Computed density and lattice parameter a, crystals of the Cu3Au type that contain germanium

Calculated values of density and lattice parameter a follow for 11 crystals of the Cu3Au type that contain germanium. Method: PET-OMat-S. Program: UPET.

| crystal | density (g/cm³) | a (Å) |
|---|---|---|
| Ga3Ge | 6.120 | 4.2444 |
| Nb3Ge | 8.375 | 4.1147 |
| Ta3Ge | 14.713 | 4.1107 |
| Pd3Ge | 10.715 | 3.9308 |
| V3Ge | 6.845 | 3.7958 |
| Cu3Ge | 8.547 | 3.7119 |
| Cr3Ge | 7.636 | 3.6770 |
| Mn3Ge | 8.067 | 3.6563 |
| Fe3Ge | 8.314 | 3.6334 |
| Ni3Ge | 9.090 | 3.5683 |
| Co3Ge | 9.118 | 3.5680 |

The lattice parameter a ranges from 3.5680 Å for Co3Ge to 4.2444 Å for Ga3Ge. The lattice parameter a and the density show no obvious connection here. In the series V3Ge 3.7958 Å, Nb3Ge 4.1147 Å, Ta3Ge 4.1107 Å, one element moves down a group, but the lattice parameter a does not change in one direction throughout.